# Results for point defects in crystals that contain palladium: defect formation energy and maximum shift of a host atom

Listed here are the defect formation energy and maximum shift of a host atom of 8 point defects in crystals that contain palladium. Each value was computed with MACE-MPA-0 in MACE 0.3.16.

| crystal | crystal structure | defect | defect formation energy (eV) | max. shift of a host atom (Å) |
|---|---|---|---|---|
| Ni3Pd2Pt3Si4 | Pm | Pd vacancy (12-fold site), cell of 23 atoms | 1.30 | 0.170 |
| Zr2NiPdSn2 | R3m | Pd-on-Zr antisite (10-fold site), cell of 24 atoms | 2.17 | 0.100 |
| PdPtTe2Se2 | Pm | Pt-on-Se antisite (next to 1 Pd and 2 Pt), cell of 24 atoms | 0.53 | 0.310 |
| MnPd | CsCl type | Pd vacancy, cell of 31 atoms | 2.01 | 0.060 |
| Ba2Hg3Pd7O14 | C2/m | Hg interstitial, cell of 27 atoms | 1.29 | 0.180 |
| PdIrGe | P4/nmm | Pd vacancy, cell of 23 atoms | 0.63 | 0.270 |
| LaAl3Pd2 | P6/mmm | Al vacancy, cell of 35 atoms | 1.73 | 0.059 |
| Pd3Ru | P6_3/mmc | B interstitial, cell of 25 atoms | -0.88 | 0.134 |

Most pairs of crystals follow one pattern. The one with the larger maximum shift of a host atom has the lower defect formation energy. Compare the Pd-on-Zr antisite in Zr2NiPdSn2 and the Al vacancy in LaAl3Pd2. The maximum shift of a host atom is larger for the Pd-on-Zr antisite in Zr2NiPdSn2 (0.100 Å) than for the Al vacancy in LaAl3Pd2 (0.059 Å). The defect formation energy is higher for the Pd-on-Zr antisite in Zr2NiPdSn2 (2.17 eV) than for the Al vacancy in LaAl3Pd2 (1.73 eV). The Pd-on-Zr antisite in Zr2NiPdSn2 has the highest defect formation energy in the table, 2.17 eV. The B interstitial in Pd3Ru has the lowest defect formation energy, -0.88 eV. The defects are neutral. Their energies are for atoms exchanged with the pure elements.